Survey of mean nearest-neighbour distance, shear modulus and transverse speed of sound in crystals of space group Cm

For 10 crystals of space group Cm, the mean nearest-neighbour distance, shear modulus and transverse speed of sound were calculated with MACE-MPA-0 in MACE 0.3.16. The results follow. Unlike the other columns, the mean atomic mass requires no calculation, only the formula.

| crystal | mean atomic mass (u) | mean nearest-neighbour distance (Å) | shear modulus (GPa) | transverse speed of sound (km/s) |
|---|---|---|---|---|
| Mg4ZnHg3Te6Se2 | 105.5 | 2.71 | 14 | 1.6 |
| Zn4Cd2Te3S3 | 80.4 | 2.49 | 19 | 1.9 |
| GaIn5As5N | 86.0 | 2.46 | 23 | 2.0 |
| AlGa2In2Sb2As3 | 86.4 | 2.56 | 25 | 2.2 |
| Si2GeSnC | 51.9 | 2.09 | 28 | 2.5 |
| Al4Ga4As5PN2 | 51.3 | 2.16 | 34 | 2.8 |
| LaLuTaAsO8 | 58.1 | 1.96 | 75 | 3.1 |
| LaY3Si6N8O6 | 32.6 | 1.81 | 90 | 4.5 |
| GeB12C2 | 15.1 | 1.66 | 130 | 6.4 |
| Ta3Nb2N5 | 79.9 | 2.22 | 172 | 3.8 |

A higher transverse speed of sound generally goes with a higher shear modulus. LaY3Si6N8O6 and Ta3Nb2N5 depart from this. LaY3Si6N8O6 has the higher transverse speed of sound (4.5 km/s against 3.8 km/s), yet its shear modulus is lower (90 GPa against 172 GPa). It should be kept in mind that such calculations do not establish whether these crystals can all be made. Some exist only on paper.